Computed Young's modulus, transverse speed of sound and elastic constant C11 for a set of crystals that contain tellurium

Here we compare 11 crystals that contain tellurium in terms of their Young's modulus, transverse speed of sound and elastic constant C11. The values were computed with MACE-MPA-0, using MACE 0.3.16.

| crystal | Young's modulus (GPa) | transverse speed of sound (km/s) | C11 (GPa) |
|---|---|---|---|
| B2TeC (I-42d) | 265.58 | 4.35 | 294 |
| Al3CuP2Te2 (P-4m2) | 73.65 | 2.66 | 109 |
| Al3Te4 (Fd-3m) | 55.78 | 2.07 | 66 |
| MgPbTeSe (R3m) | 54.60 | 1.82 | 69 |
| Pb5Te4Se (R-3m) | 53.11 | 1.63 | 66 |
| SnPb3Te3S (P4/mmm) | 52.18 | 1.68 | 65 |
| ZnSn4Te5 (I4/mmm) | 48.09 | 1.73 | 56 |
| Al2CuAgTe4 (I-42m) | 45.21 | 1.83 | 56 |
| Y2Te2S (P-6m2) | 42.48 | 1.89 | 72 |
| Ge2TeSe (R3m) | 32.92 | 1.49 | 75 |
| AuSbTe2 (R3m) | 31.82 | 1.23 | 56 |

On the whole, the Young's modulus is higher in crystals whose transverse speed of sound is higher, although not in every case. Compare Y2Te2S with Pb5Te4Se. Although Y2Te2S has the higher transverse speed of sound (1.89 km/s versus 1.63 km/s), its Young's modulus of 42.48 GPa is lower than that of Pb5Te4Se, which is 53.11 GPa.

The pair of Al2CuAgTe4 and SnPb3Te3S also runs against the trend. The transverse speed of sound of Al2CuAgTe4 is higher, at 1.83 km/s compared with 1.68 km/s for SnPb3Te3S, but its Young's modulus of 45.21 GPa is lower than the 52.18 GPa found for SnPb3Te3S. The transverse speed of sound spans a range from 1.23 km/s for AuSbTe2 to 4.35 km/s for B2TeC. It should be kept in mind that some of these crystals exist only on paper. The calculations do not show whether each of them can actually be made.